For 12 crystals of two elements, the density and volume per atom were calculated in VASP at the LDA level and are listed below. Unlike the other columns, the mean atomic mass is taken from the formula rather than calculated.

| crystal | structure | density (g/cm³) | volume per atom (Å³) | mean atomic mass (u) |
|---|---|---|---|---|
| RuS2 | Pa-3 | 6.42 | 14.2 | 55 |
| TiAl | P4/mmm | 4.06 | 15.3 | 37 |
| Al3Pt2 | P-3m1 | 10.04 | 15.6 | 94 |
| SnSe | Cmmm | 6.55 | 25.1 | 99 |
| Tl2S | CdI2 type | 8.93 | 27.3 | 147 |
| CdSe | wurtzite | 5.82 | 27.3 | 96 |
| LuBi | rock salt | 11.39 | 28.0 | 192 |
| CaMg | CsCl type | 1.87 | 28.6 | 32 |
| CsBr | CsCl type | 4.95 | 35.7 | 106 |
| BaS | zinc blende | 3.42 | 41.2 | 85 |
| Na3Ga | ReO3 type | 1.28 | 45.0 | 35 |
| Rb3Na | Fm-3m | 1.81 | 64.1 | 70 |

The highest density in the table belongs to LuBi (11.39 g/cm³), the lowest to Na3Ga (1.28 g/cm³). As a general tendency, a higher mean atomic mass goes with a higher density in this table. One exception: CsBr has the higher mean atomic mass (106 u against 94 u for Al3Pt2), yet its density (4.95 g/cm³) is lower than that of Al3Pt2 (10.04 g/cm³). Why is CsBr less dense than Al3Pt2 when its atoms are heavier? Each atom takes up more room, 35.7 Å³ against 15.6 Å³, and that accounts for it.